**Refractive index at 589 nm and refractive index at 193 nm of crystals that contain oxygen**

For 8 crystals that contain oxygen, the table gives the refractive index at 589 nm and refractive index at 193 nm that r2SCAN (shifted to the evGW0@PBEsol gap) calculations in VASP 6.6.1 yield.

```
crystal,structure,refractive index at 589 nm,refractive index at 193 nm
ZrTiPb2O6,P4/mmm,2.6,2.29
Ca2ZrTiO6,P4/mmm,2.0,2.93
LaSO,Cmce,2.2,2.97
LaSeO,Cmce,2.4,2.20
Ba2TaBiO6,C2/m,2.2,2.74
Ba2ZrTiO6,P4/mmm,2.1,2.04
SrBi2O6,P-31m,2.1,2.07
Sr2ZrTiO6,P4/mmm,2.0,2.48
```

Across the table, the refractive index at 193 nm and the refractive index at 589 nm vary without any evident connection. The lowest refractive index at 193 nm belongs to Ba2ZrTiO6 (2.04), the highest refractive index at 193 nm to LaSO (2.97).

The results do not tell us whether each of these crystals can be made. Some are known only on paper.